Calculated density and volume per atom for crystals that contain aluminium

I ran 6 crystals that contain aluminium through the unnamed code at the r2SCAN level. The table gives their density and volume per atom. The mean atomic mass is not a result of the runs. It comes from the formula.

```
crystal	density (g/cm³)	volume per atom (Å³)	mean atomic mass (u)
Hf4AlN3 (P6_3/mmc)	11.94	13.610	97.87
Al2CuRu (Cmme)	6.88	13.184	54.64
Al2CuAg (P2/m)	6.28	14.894	56.34
AlInSn4P2 (P-6m2)	5.86	24.053	84.82
AlInAsP (R3m)	4.24	24.262	61.92
GaAl3As4 (Amm2)	4.09	22.856	56.29
```

Of all these crystals, AlInAsP has the largest volume per atom and Al2CuRu the smallest. The values are 24.262 Å³ and 13.184 Å³. There is a rough inverse trend. A higher density mostly comes with a smaller volume per atom. It doesn't hold for every pair. Hf4AlN3 has a density of 11.94 g/cm³ and Al2CuRu one of 6.88 g/cm³. Still, the volume per atom of Hf4AlN3 (13.610 Å³) is larger than that of Al2CuRu (13.184 Å³). Hf4AlN3 has more room per atom than Al2CuRu but is still denser. Its atoms are heavier on average, 97.87 u against 54.64 u. That explains it.